### Calculated change in volume per atom, substitution energy and distance to the site's neighbours of point defects in crystals that contain silicon

The table lists the change in volume per atom, substitution energy and distance to the site's neighbours of 11 point defects in crystals that contain silicon. All values were calculated with PBEsol in VASP.

| crystal | crystal structure | defect | change in volume (%) | substitution energy (eV) | mean distance to neighbours (Å) |
|---|---|---|---|---|---|
| ZnAg2SiO4 | Pc | Hg-doped, cell of 32 atoms | 2.09 | 2.792 | 2.25 |
| SiGeSnN4 | Pm | In-doped, cell of 28 atoms | 6.47 | 1.515 | 2.10 |
| Si6Ge7Sn | R3 | C-doped, cell of 42 atoms | -3.04 | 1.192 | 2.05 |
| Si3Ge | Pmc2_1 | In-doped, cell of 32 atoms | 1.31 | 1.135 | 2.54 |
| YTaBe2Si2 | P-3m1 | La-doped, cell of 24 atoms | 2.35 | 0.659 | 3.01 |
| Si4GeC3 | Pmm2 | P-doped, cell of 32 atoms | 3.38 | 0.511 | 2.24 |
| Si5Sn | P3m1 | In-doped, cell of 24 atoms | -0.39 | 0.363 | 2.53 |
| Si7Sn | P-43m | P-doped, cell of 32 atoms | -0.75 | 0.294 | 2.35 |
| SrAuSi3 | I4mm | Al-doped, cell of 25 atoms | 0.94 | 0.084 | 2.59 |
| Si | R-3m | P-doped, −2.4% biaxial strain in the (111) plane, cell of 32 atoms | -0.06 | -0.039 | 2.31 |
| Si7C | Amm2 | As-doped, cell of 32 atoms | 3.94 | -1.904 | 2.49 |

The table shows no clear relation between the substitution energy and the change in volume per atom. In change in volume per atom, In-doped SiGeSnN4 leads the table with 6.47 %. C-doped Si6Ge7Sn comes last with -3.04 %. The defects are neutral. Their energies are for atoms exchanged with the pure elements.